Calculated Young's modulus and Poisson's ratio for crystals with the half-Heusler structure

We start from a table of 18 crystals with the half-Heusler structure. The columns give the Young's modulus and Poisson's ratio, which were obtained from PBE calculations run in VASP. Note the difference in kind here: the mean atomic mass comes from the formula alone, not from the calculations.

```
crystal  mean atomic mass (u)  Young's modulus (GPa)  Poisson's ratio
ZrCoAs                     75                 206.56            0.273
ScPdSb                     91                 119.09            0.300
AlGaAu                     98                  68.46            0.365
CoPdSi                     64                 158.83            0.347
LiAgS                      49                  50.72            0.335
CuPtSb                    127                  16.38            0.476
ScPtSb                    121                 139.39            0.294
TiPtGe                    105                 157.31            0.328
MgPtSb                    114                  91.72            0.328
MnPtSb                    124                  80.25            0.379
GaInPt                    127                  59.76            0.395
LiMgAl                     19                  15.64            0.417
TiCoSb                     76                 191.45            0.275
ScNiSb                     75                 163.01            0.237
VFeSb                      76                 160.40            0.334
YPtSb                     135                 122.62            0.292
ScAuGe                    105                 103.19            0.321
LiZnAs                     49                  97.30            0.201
```

Of all the crystals listed, CuPtSb has the highest Poisson's ratio, 0.476, while LiZnAs has the lowest, 0.201. Now compare Poisson's ratio with Young's modulus. On the whole, the crystals with a higher Poisson's ratio are the ones whose Young's modulus is lower.

Compare VFeSb and LiZnAs. VFeSb has the higher Poisson's ratio, 0.334 against 0.201. But its Young's modulus, 160.40 GPa, is higher than the 97.30 GPa of LiZnAs. Going down the group in the series ScNiSb 0.237, ScPdSb 0.300, ScPtSb 0.294, the Poisson's ratio shows no steady trend.